### Table of formation energy and mean nearest-neighbour distance for crystals that contain germanium

Please find below the formation energy and mean nearest-neighbour distance of 9 crystals that contain germanium, which I calculated with MACE-MPA-0 in MACE.

| crystal | formation energy (eV/atom) | mean nearest-neighbour distance (Å) |
|---|---|---|
| SiGe5N8 (Pm) | -0.28 | 1.8185 |
| HgGeN2 (P3m1) | 0.60 | 1.9738 |
| MgCdGeSnO6 (R3) | -1.85 | 1.9918 |
| BaGe2PbO6 (P4/mmm) | -1.82 | 2.1287 |
| Ni2PtRuSi2Ge2 (P1) | -0.46 | 2.3792 |
| Al2Ni9Ge (P4/mmm) | -0.38 | 2.5133 |
| TiPdGe (P-62m) | -0.68 | 2.5766 |
| Ta2Ge (CdI2 type) | 0.10 | 2.5987 |
| TaGe2 (P6_222) | -0.23 | 2.6951 |

- The mean nearest-neighbour distance is largest for TaGe2 and smallest for SiGe5N8, at 2.6951 Å and 1.8185 Å.
- The formation energy does not follow the mean nearest-neighbour distance in any clear way here.
- The mean nearest-neighbour distance is 1.9738 Å for HgGeN2 and 1.9918 Å for MgCdGeSnO6, practically the same. The formation energy, by contrast, is 0.60 eV/atom and -1.85 eV/atom respectively.